### Crystals of space group P3m1, calculated effective electron mass, effective hole mass and band gap

Below are 7 crystals of space group P3m1 with their effective electron mass, effective hole mass and band gap. Each value was computed in PySCF 2.15.1 at the revPBE level. The crystal structures were relaxed beforehand with r2SCAN.

\begin{tabular}{lrrr}
\hline
crystal & electron mass (mₑ) & hole mass (mₑ) & band gap (eV) \\
\hline
ZnTe & 0.1 & 0.211 & 1.4 \\
ZnSe & 0.1 & 0.253 & 1.4 \\
Zn4TeSe2S & 0.1 & 0.288 & 0.5 \\
ZnS & 0.2 & 0.392 & 2.2 \\
Al3AsP2 & 0.3 & 0.318 & 1.5 \\
MgPbTeSe & 0.4 & 0.472 & 0.7 \\
LaScO3 & 1.0 & 1.892 & 3.6 \\
\hline
\end{tabular}

Mean effective electron mass: 0.1 mₑ for the 4 crystals that contain zinc, 0.6 mₑ for the others. A larger effective hole mass usually goes with a larger effective electron mass in this table. Compare ZnS and Al3AsP2. ZnS has the larger effective hole mass, 0.392 mₑ against 0.318 mₑ. Its effective electron mass, 0.2 mₑ, is still smaller than the 0.3 mₑ of Al3AsP2.